## Table of change in volume per atom and density of states near the Fermi level for antimony-doped crystals

Calculations with PBE+D3(BJ) in VASP 6.6.1 supplied the change in volume per atom and density of states near the Fermi level shown below for 14 antimony-doped crystals.

| crystal | crystal structure | defect | change in volume (%) | DOS within 0.4 eV of the Fermi level (states/eV per atom) |
|---|---|---|---|---|
| SnO | P4/nmm | Sb-doped, cell of 32 atoms | -1.958 | 0.1 |
| Hf4Te5Se3 | P3m1 | Sb-doped, cell of 36 atoms | -1.236 | 0.3 |
| TiTe2 | CdI2 type | Sb-doped, cell of 27 atoms | -0.838 | 0.5 |
| HfTeS | P3m1 | Sb-doped, cell of 27 atoms | -0.633 | 0.3 |
| TiPtTe3S | Pm | Sb-doped, cell of 24 atoms | -0.598 | 0.3 |
| IrTe2 | CdI2 type | Sb-doped, cell of 27 atoms | -0.204 | 0.6 |
| NbTeSe | P-3m1 | Sb-doped, cell of 24 atoms | 0.756 | 0.7 |
| PtTe | R-3m | Sb-doped, cell of 28 atoms | 1.141 | 0.5 |
| TaNbTe2Se2 | P-6m2 | Sb-doped, cell of 24 atoms | 1.752 | 0.7 |
| Sn2TeSeS2 | P3m1 | Sb-doped, −0.75% biaxial strain in the (0001) plane, cell of 24 atoms | 2.388 | 0.3 |
| TiSnTe4 | P3m1 | Sb-doped, cell of 24 atoms | 2.690 | 0.5 |
| TiMoSe2S2 | P3m1 | Sb-doped, cell of 24 atoms | 2.855 | 0.3 |
| HfTiSe4 | P-3m1 | Sb-doped, cell of 24 atoms | 4.068 | 0.2 |
| CuSnO2 | P4mm | Sb-doped, cell of 32 atoms | 5.031 | 0.3 |

Sorting the crystals by density of states near the Fermi level leaves the change in volume per atom without any clear pattern. Crystals that contain tellurium, 10 in number, show a mean change in volume per atom of 0.522 %, compared with 2.499 % for the rest. No crystal in the table exceeds the change in volume per atom of Sb-doped CuSnO2, which is 5.031 %, and none falls below that of Sb-doped SnO, which is -1.958 %.